# Table of minimum direct gap and effective hole mass for crystals of three elements

The table lists the minimum direct gap and effective hole mass of 13 crystals of three elements, calculated with TASK in GPAW 26.7.0. Before these calculations, the structures were relaxed with PBEsol.

```
crystal	structure	minimum direct gap (eV)	hole mass (mₑ)
CdCO3	R-3c	5.686	1.5
AlGa3O6	Cm	4.540	3.1
Li8TiO6	R-3	4.447	1.4
ScGaN2	R-3m	3.830	0.7
AlGa2N3	I-4m2	3.703	0.5
CsPbBr3	cubic perovskite	2.765	0.2
HfGe5N8	I-4	2.507	1.2
AgHS	Pmc2_1	2.476	0.7
Zn6Te5Se	P3m1	2.023	0.3
NaMnAs	P4/nmm	1.810	0.5
TiNiGe	half-Heusler	1.794	0.7
Ca3SbN	Pm-3m	1.404	0.3
Ga3SbP2	I-4m2	1.326	0.2
```

The minimum direct gap of CdCO3, 5.686 eV, is the largest in the table, and that of Ga3SbP2, 1.326 eV, is the smallest. As a tendency, crystals whose effective hole mass is larger also have a larger minimum direct gap. The tendency does not hold for TiNiGe and CsPbBr3: the effective hole mass of TiNiGe is larger (0.7 mₑ against 0.2 mₑ), but its minimum direct gap, 1.794 eV, is smaller than that of CsPbBr3, 2.765 eV. Among the crystals, 3 contain oxygen. Their mean minimum direct gap is 4.891 eV, that of the others 2.364 eV.